This table collects calculated net spin moments per atom for 12 crystals of space group Cmmm, obtained with PBEsol in VASP. The geometries used here come from an earlier relaxation with PBE. The mean atomic mass column is derived from the formula, not from the calculations.

| crystal | mean atomic mass (u) | net moment per atom (μB) |
|---|---|---|
| VFeO4 | 28.46 | 0.00 |
| VGeO4 | 31.26 | 0.16 |
| CrGeO4 | 31.44 | 0.33 |
| Cr3MoO8 | 31.66 | 0.66 |
| MnGeO4 | 31.93 | 0.50 |
| Ti3WO8 | 37.95 | 0.02 |
| Cu2AgF4 | 44.42 | 0.14 |
| Fe3Co | 56.62 | 2.31 |
| MnFe4Co3 | 56.89 | 2.20 |
| Fe5Co3Ni2 | 57.34 | 2.01 |
| Fe3Co2Pd | 65.30 | 2.07 |
| Co3Ni2Pd5 | 82.63 | 0.90 |

In general, the net spin moment per atom is larger where the mean atomic mass is higher. Co3Ni2Pd5 has a higher mean atomic mass than Fe3Co, 82.63 u against 56.62 u. Its net spin moment per atom is nevertheless smaller, 0.90 μB against 2.31 μB. The 5 crystals that contain cobalt have a mean net spin moment per atom of 1.90 μB. The others have a mean net spin moment per atom of 0.26 μB. The net spin moment per atom ranges from 0.00 μB for VFeO4 to 2.31 μB for Fe3Co.